### Calculated density, mean nearest-neighbour distance, formation energy and entropy at 298 K of crystals that contain silicon

The 7 crystals that contain silicon in the table were treated with PET-OMAD-S in UPET 0.3.1, and their density, mean nearest-neighbour distance, formation energy and entropy at 298 K are given as calculated.

| crystal | density (g/cm³) | mean nearest-neighbour distance (Å) | formation energy (eV/atom) | entropy at 298 K (J/(K·mol of atoms)) |
|---|---|---|---|---|
| HfSiSe (P4/nmm) | 8.977 | 2.66 | −1.0871 | 30 |
| TiPtSi (Pnma) | 10.320 | 2.46 | −1.0730 | 27 |
| Mo6SiGe (Pm-3) | 9.649 | 2.50 | −0.2877 | 26 |
| Li4Al4SiGe3 (P-43m) | 3.024 | 2.56 | −0.2748 | 24 |
| Si3GeC4 (P-43m) | 3.971 | 1.90 | −0.1034 | 10 |
| SiSn (zinc blende) | 4.529 | 2.60 | 0.1398 | 32 |
| SiGe3C4 (P-43m) | 5.316 | 1.93 | 0.2138 | 13 |

Ordered by mean nearest-neighbour distance, the crystals fall roughly into the same order of entropy at 298 K. The trend does not hold for Li4Al4SiGe3 relative to TiPtSi. The mean nearest-neighbour distance is larger for Li4Al4SiGe3 (2.56 Å) than for TiPtSi (2.46 Å), while the entropy at 298 K is lower for Li4Al4SiGe3 (24 J/(K·mol of atoms)) than for TiPtSi (27 J/(K·mol of atoms)). Averaged over the 4 crystals that contain germanium, the entropy at 298 K is 18 J/(K·mol of atoms), against 30 J/(K·mol of atoms) for the rest. Among these crystals, the entropy at 298 K is highest for SiSn (32 J/(K·mol of atoms)) and lowest for Si3GeC4 (10 J/(K·mol of atoms)).